Computed elastic constant C11, elastic constant C13 and formation energy for crystals of space group I4/mmm

The table covers 13 crystals of space group I4/mmm. Each row gives the elastic constant C11, elastic constant C13 and formation energy as calculated with MACE-MPA-0 in MACE.

| crystal | C11 (GPa) | C13 (GPa) | formation energy (eV/atom) |
|---|---|---|---|
| Gd2YO2 | 105.7 | 39.2 | -2.240 |
| Bi2SO2 | 164.7 | 48.8 | -1.097 |
| Nb2VCN2 | 518.4 | 185.5 | -0.847 |
| HoIr2Sn2 | 148.4 | 120.5 | -0.394 |
| Ni2PdSi6 | 189.3 | 129.3 | -0.288 |
| Nb2Se5 | 53.6 | 22.4 | -0.280 |
| InAu2 | 92.9 | 85.6 | -0.163 |
| Al2Cu | 123.0 | 66.6 | -0.090 |
| Co8Pt | 378.6 | 157.7 | -0.012 |
| Fe5Ni4 | 269.4 | 150.2 | -0.009 |
| Ni5Pd3 | 305.0 | 156.6 | 0.051 |
| SrSi2 | 51.7 | 3.5 | 0.075 |
| RbFe2Bi2 | 39.6 | 28.7 | 0.166 |

Sorting by elastic constant C11 does not put the formation energy in any recognizable order. Of all entries, RbFe2Bi2 has the highest formation energy (0.166 eV/atom), while the formation energy of Gd2YO2 is lowest (-2.240 eV/atom).